# Band gaps of crystals that contain magnesium

For 8 crystals that contain magnesium, the band gaps given below were calculated with PBE+D4, using CP2K. The crystal structures were relaxed beforehand with r2SCAN, a different method from the one used for these values. Unlike the other columns, the mean atomic mass is obtained directly from the formula and not from the calculations.

| crystal | structure | mean atomic mass (u) | band gap (eV) |
|---|---|---|---|
| MgCd3O4 | Pm-3m | 53.2 | 0.000 |
| MgCdO2 | P4/mmm | 42.2 | 0.381 |
| Mg3CdO4 | Pm-3m | 31.2 | 1.109 |
| MgZn3O4 | I-42m | 35.6 | 1.290 |
| Mg2SiO4 | Pbam | 20.1 | 4.795 |
| MgO | rock salt | 20.2 | 4.814 |
| Mg2SiO4 | Pnma | 20.1 | 4.904 |
| Mg2SiO4 | spinel | 20.1 | 5.214 |

A higher mean atomic mass tends to accompany a smaller band gap, though not in every case. MgZn3O4 departs from this tendency: its mean atomic mass is higher than that of Mg3CdO4 (35.6 u against 31.2 u), yet its band gap is larger (1.290 eV against 1.109 eV). The 3 crystals that contain cadmium have a mean band gap of 0.497 eV, the others a mean of 4.203 eV. The band gap is largest for Mg2SiO4 (spinel), at 5.214 eV, and smallest for MgCd3O4, at 0.000 eV. Compared with measurement, the band gaps from PBE+D4 are typically too small.